Computed minimum optical phonon frequency and elastic constant C11 across crystals that contain oxygen

For this table we calculated the minimum optical phonon frequency and elastic constant C11 of 13 crystals that contain oxygen, using SevenNet-l3i5 as implemented in SevenNet 0.13.0.

| crystal | structure | min. optical phonon at Γ (cm⁻¹) | C11 (GPa) |
|---|---|---|---|
| K3Ta2NbO9 | P-3m1 | −128.7 | 319 |
| Sr2NiReO6 | Fm-3m | −117.0 | 133 |
| NaNb4O5F | P4/mmm | −91.2 | 389 |
| Na2O | Pn-3m | −84.1 | 22 |
| Sr3ZrNb2O9 | P-3m1 | −64.0 | 247 |
| AlGaAu2O4 | P-3m1 | 53.6 | 243 |
| Na3AgO3 | P4_2/mnm | 58.6 | 41 |
| MgPbSb4O12 | P-31m | 60.3 | 225 |
| AlGaCu2O4 | P-3m1 | 61.0 | 239 |
| NaO3 | I4/mcm | 74.6 | 69 |
| TaVO4 | I-4m2 | 94.6 | 308 |
| Ca2SiCO6 | R32 | 120.2 | 139 |
| Ti3GaO6 | R3 | 127.6 | 278 |

Among the crystals in the table, Ti3GaO6 has the highest minimum optical phonon frequency at 127.6 cm⁻¹, and K3Ta2NbO9 has the lowest at −128.7 cm⁻¹. For these crystals, elastic constant C11 and minimum optical phonon frequency vary largely independently of each other.

The phonon frequencies are listed below. Any negative number here marks an imaginary frequency, which shows that the structure is unstable in this form.